You'll find 13 crystals of space group R-3m listed below together with their c-axis Drude plasma energy, basal-plane product of resistivity and mean free path, mean nearest-neighbour distance and formation energy, each calculated with r2SCAN using the unnamed plane-wave code.

```
crystal,c-axis Drude plasma energy (eV),basal-plane product of resistivity and mean free path (×10⁻¹⁶ Ω m²),mean nearest-neighbour distance (Å),formation energy (eV/atom)
W3Mo2,7.8,7.83,2.735,0.00
InAg2,8.3,8.11,2.905,0.03
W4Mo,7.5,8.45,2.740,0.00
TaVC2,4.9,8.58,2.144,-0.64
Ag2Sn,7.0,9.17,2.904,0.12
TiNbC2,6.0,9.86,2.196,-0.90
Nb2AlN,2.2,10.81,2.366,-0.70
Lu3N2,1.8,13.26,2.327,-1.59
Sc2SeS,2.5,14.15,2.619,-2.01
Ti3C2,2.8,14.49,2.102,-0.90
Al2AsP,4.7,15.19,2.555,-0.32
Y3N2,1.4,16.30,2.398,-1.53
NbAlC2,4.4,17.04,2.183,-0.18
```

Of all the crystals here, NbAlC2 has the largest basal-plane product of resistivity and mean free path (17.04 ×10⁻¹⁶ Ω m²) and W3Mo2 the smallest (7.83 ×10⁻¹⁶ Ω m²). If you compare two crystals, the one with the larger basal-plane product of resistivity and mean free path usually has the lower c-axis Drude plasma energy. Al2AsP has a larger basal-plane product of resistivity and mean free path than Nb2AlN (15.19 ×10⁻¹⁶ Ω m² against 10.81 ×10⁻¹⁶ Ω m²), but its c-axis Drude plasma energy, 4.7 eV, is higher than that of Nb2AlN, 2.2 eV.